FLEUR calculations at the PW91 level gave the band gaps of 8 crystals of space group Imm2 shown in the table. Structural relaxation had been carried out beforehand with PBEsol. The mean atomic mass depends only on the formula and is therefore not a calculated result.

| crystal | mean atomic mass (u) | band gap (eV) |
|---|---|---|
| ZrHf2Ti2N5 | 61.40 | 0.00 |
| In3Sb2P | 103.16 | 0.00 |
| Nb2PbS | 106.27 | 0.00 |
| In3As2P | 87.55 | 0.00 |
| Ga3As2P | 65.00 | 0.86 |
| YScInN3 | 48.45 | 1.20 |
| Al3As2P | 43.63 | 1.46 |
| Mg2Zn3O5 | 32.47 | 1.49 |

There is a tendency for the mean atomic mass to be lower in crystals whose band gap is larger. Ga3As2P has a larger band gap than ZrHf2Ti2N5 (0.86 eV against 0.00 eV), but its mean atomic mass is higher (65.00 u against 61.40 u). For Al3As2P 1.46 eV, Ga3As2P 0.86 eV, In3As2P 0.00 eV, where only one element changes down its group, the band gap becomes smaller at every step.

Band gaps calculated with PW91 are usually smaller than measured ones.